Crystals of space group Pmmm that contain nickel: calculated net spin moment per atom, degree of spin polarisation near the Fermi level and lattice parameter a

For 8 crystals of space group Pmmm that contain nickel, the net spin moment per atom, degree of spin polarisation near the Fermi level and lattice parameter a were calculated with PBE using SIESTA, and the results are given below. The results say nothing about whether all of these crystals can be made, and some of them exist only on paper.

\begin{tabular}{lrrr}
\hline
crystal & net moment per atom (μB) & degree of spin polarisation (\%) & a (Å) \\
\hline
TiCoNiIr & 0.279 & 23.7 & 3.687 \\
FeNiPdRh & 1.248 & 23.8 & 3.631 \\
MnNiPtRu & 0.709 & 31.4 & 3.617 \\
TaCoNiIr & 0.143 & 45.3 & 3.707 \\
NbCoNiIr & 0.144 & 45.9 & 3.709 \\
MnCoNiPd & 1.546 & 46.2 & 3.686 \\
MnFeNi2 & 1.915 & 55.2 & 2.640 \\
Fe2Ni4PdPt & 1.200 & 60.6 & 3.668 \\
\hline
\end{tabular}

In this table, the lattice parameter a tends to fall as the net spin moment per atom rises. MnCoNiPd has a larger net spin moment per atom than MnNiPtRu (1.546 μB against 0.709 μB), yet its lattice parameter a is larger: 3.686 Å against 3.617 Å. The mean lattice parameter a is 3.313 Å among the 3 crystals that contain iron and 3.681 Å among the others.